Below are 14 films with (11-20) faces with their work function and density of states near the Fermi level, each calculated with WC using SIESTA 5.4.2. The structures were relaxed beforehand with PBEsol.

```json
[
  {"crystal": "Ru2N(11-20)", "crystal structure": "R-3m", "film": "4.1 Å", "work function (eV)": 5.030, "DOS within 0.2 eV of the Fermi level (states/eV per atom)": 1.075},
  {"crystal": "CoAg(11-20)", "crystal structure": "WC type", "film": "5.3 Å", "work function (eV)": 4.178, "DOS within 0.2 eV of the Fermi level (states/eV per atom)": 1.063},
  {"crystal": "TaVC(11-20)", "crystal structure": "P3m1", "film": "6.0 Å", "work function (eV)": 3.231, "DOS within 0.2 eV of the Fermi level (states/eV per atom)": 0.958},
  {"crystal": "NbVC(11-20)", "crystal structure": "P3m1", "film": "6.0 Å", "work function (eV)": 2.992, "DOS within 0.2 eV of the Fermi level (states/eV per atom)": 0.926},
  {"crystal": "FePt(11-20)", "crystal structure": "R-3m", "film": "8.1 Å", "work function (eV)": 4.635, "DOS within 0.2 eV of the Fermi level (states/eV per atom)": 0.883},
  {"crystal": "WMoC(11-20)", "crystal structure": "P3m1", "film": "6.1 Å", "work function (eV)": 4.007, "DOS within 0.2 eV of the Fermi level (states/eV per atom)": 0.823},
  {"crystal": "CrPtTe2(11-20)", "crystal structure": "P-3m1", "film": "8.3 Å", "work function (eV)": 4.589, "DOS within 0.2 eV of the Fermi level (states/eV per atom)": 0.737},
  {"crystal": "Li2Mg4CoAu(11-20)", "crystal structure": "R-3m", "film": "9.0 Å", "work function (eV)": 3.427, "DOS within 0.2 eV of the Fermi level (states/eV per atom)": 0.576},
  {"crystal": "LaAuGe(11-20)", "crystal structure": "P6_3mc", "film": "6.7 Å", "work function (eV)": 3.609, "DOS within 0.2 eV of the Fermi level (states/eV per atom)": 0.556},
  {"crystal": "TaN(11-20)", "crystal structure": "WC type", "film": "8.8 Å", "work function (eV)": 4.108, "DOS within 0.2 eV of the Fermi level (states/eV per atom)": 0.499},
  {"crystal": "WSiC2(11-20)", "crystal structure": "R3m", "film": "4.6 Å", "work function (eV)": 4.540, "DOS within 0.2 eV of the Fermi level (states/eV per atom)": 0.432},
  {"crystal": "AlAg(11-20)", "crystal structure": "R-3m", "film": "8.8 Å", "work function (eV)": 4.279, "DOS within 0.2 eV of the Fermi level (states/eV per atom)": 0.406},
  {"crystal": "YSi2(11-20)", "crystal structure": "P6/mmm", "film": "10.2 Å", "work function (eV)": 3.667, "DOS within 0.2 eV of the Fermi level (states/eV per atom)": 0.369},
  {"crystal": "MnZnO2(11-20)", "crystal structure": "P-6m2", "film": "5.3 Å", "work function (eV)": 3.249, "DOS within 0.2 eV of the Fermi level (states/eV per atom)": 0.173}
]
```

The work function is largest for Ru2N(11-20) (5.030 eV) and smallest for NbVC(11-20) (2.992 eV). Knowing the density of states near the Fermi level of a crystal in this table says little about its work function.